Calculated maximum shift of a host atom and defect formation energy for carbon vacancies

For 6 carbon vacancies, the table gives the maximum shift of a host atom and defect formation energy as calculated with PBE using CP2K.

```
crystal,crystal structure,defect,max. shift of a host atom (Å),defect formation energy (eV)
SnC,P6_3mc,"C vacancy (site 1 of 2), cell of 31 atoms",0.10,1.994
TaSiC2,P6_3mc,"C vacancy (next to 3 Si and 1 Ta), cell of 31 atoms",0.32,1.959
TaC,P6_3mc,"C vacancy (site 2 of 2), cell of 31 atoms",0.20,1.400
Si3Pb2C5,C2,"C vacancy (site 2 of 3), cell of 29 atoms",0.28,1.009
Ge3C,P3m1,"C vacancy (site 1 of 2), cell of 31 atoms",0.52,-0.624
Si4GeC,P3m1,"C vacancy, cell of 23 atoms",1.40,-1.355
```

Where the maximum shift of a host atom is larger, the defect formation energy is usually lower. One exception is the C vacancy in TaSiC2. It has a larger maximum shift of a host atom than the C vacancy in TaC, 0.32 Å against 0.20 Å, but a higher defect formation energy, 1.959 eV against 1.400 eV. Energies are for neutral defects and refer to the pure elements as the source and sink of atoms.